We report the band gaps of 15 crystals that contain zirconium. The values were obtained from HSE06 calculations in VASP 6.6.1. Before these calculations, the structures were relaxed with PBEsol, which is a different method. The column for mean atomic mass is derived from the formula, not from the calculations.

| crystal | structure | mean atomic mass (u) | band gap (eV) |
|---|---|---|---|
| ZrHfN2F2 | P-4m2 | 56 | 4.9 |
| ZrTiN2 | P4/mmm | 42 | 0.0 |
| ZrHf2GeO8 | I-42m | 54 | 6.1 |
| ZrHfTiSiO8 | Imm2 | 39 | 3.8 |
| Zr2SiGeS2 | P-4m2 | 58 | 0.0 |
| ZrSiC2 | R3m | 36 | 1.7 |
| ZrPbSeO2 | P4/mmm | 82 | 1.5 |
| Y2ZrO5 | C2/c | 44 | 6.0 |
| ZrGeTe | P4/nmm | 97 | 0.0 |
| Zr3TiO8 | C222 | 37 | 4.6 |
| Sr2ZrTiO6 | P4/m | 41 | 3.9 |
| ZrHf2TiO8 | I-4 | 52 | 5.1 |
| ZrCrN2 | P-6m2 | 43 | 0.0 |
| ZrTiO4 | P2/c | 34 | 4.4 |
| BaZr2PbO6 | I4mm | 62 | 4.8 |

The data give no clear sign that the mean atomic mass depends on the band gap. Separating the 9 crystals that contain oxygen from the rest gives mean band gap values of 4.5 eV and 1.1 eV, respectively.